### A table of crystals of space group Pm that contain sulfur with their density, lattice parameter b and minimum direct gap

The table lists 10 crystals of space group Pm that contain sulfur with their density, lattice parameter b and minimum direct gap, calculated with PBE+D3(BJ) in VASP.

```
crystal      density (g/cm³)   b (Å)  minimum direct gap (eV)
W2Mo2Te5S3              8.14  3.3617                    0.903
Mo4Te6SeS               7.72  3.4216                    0.699
Mo4Se7S                 6.90  3.2613                    1.058
Mo4Te3SeS4              6.55  3.2889                    0.995
ZrHfSe2S2               5.88  3.6712                    0.621
ZrHfSeS3                5.50  3.6474                    0.773
Cd3HgS4                 5.45  4.1612                    0.696
In4TeSe2S               5.32  4.0758                    0.358
Ga2In6Se5S3             5.06  3.8956                    0.561
Al8Se5S3                3.13  3.6597                    1.200
```

The lattice parameter b and the minimum direct gap tend to move in opposite directions: a larger lattice parameter b usually means a smaller minimum direct gap. The tendency does not hold for Al8Se5S3 and W2Mo2Te5S3. Although Al8Se5S3 has the larger lattice parameter b, 3.6597 Å compared with 3.3617 Å, its minimum direct gap of 1.200 eV is larger than the 0.903 eV of W2Mo2Te5S3. The largest minimum direct gap belongs to Al8Se5S3, at 1.200 eV. The smallest belongs to In4TeSe2S, at 0.358 eV.